The following table gives 12 crystals that contain lead together with their volume per atom, density and minimum direct gap, as obtained from PBEsol calculations run in VASP 6.6.1. The mean atomic mass in the table is not a calculated result. It follows directly from the chemical formula.

```
crystal                    volume per atom (Å³)  mean atomic mass (u)  density (g/cm³)  minimum direct gap (eV)
LiPbF3 (cubic perovskite)                 11.45                 54.23              7.9                     3.76
CaPbF6 (Fm-3m)                            20.04                 45.16              3.7                     3.63
BaSi2PbO6 (Amm2)                          13.84                 49.67              6.0                     3.34
HfSnPb2O6 (P4mm)                          13.88                 80.76              9.7                     2.60
Ba2Ti3PbO9 (P4/mmm)                       12.45                 51.30              6.8                     1.91
CuPb2BrO2 (R-3m)                          21.93                 98.31              7.4                     1.71
Ga2HgPb2O6 (R-3m)                         16.75                 77.31              7.7                     1.36
CdPb4S5 (P-6m2)                           29.93                110.15              6.1                     1.19
NbGaPb2O6 (P4/mmm)                        12.52                 67.30              8.9                     1.13
Zn2PbTe2Se (Imm2)                         31.07                112.02              6.0                     1.05
Pb2O3 (Cmcm)                              15.15                 92.48             10.1                     1.05
Pb3TeSe2 (Immm)                           30.09                151.19              8.3                     0.20
```

- If you sort the table by minimum direct gap, you will find that a larger minimum direct gap generally means a lower mean atomic mass.
- One exception is worth pointing out: CuPb2BrO2 has a larger minimum direct gap than NbGaPb2O6 (1.71 eV against 1.13 eV), but its mean atomic mass is higher, 98.31 u compared with 67.30 u.
- Comparing LiPbF3 with BaSi2PbO6 gives another counterexample. The minimum direct gap of LiPbF3, at 3.76 eV, is larger than the 3.34 eV of BaSi2PbO6, whereas its mean atomic mass, at 54.23 u, is higher than the 49.67 u found for BaSi2PbO6.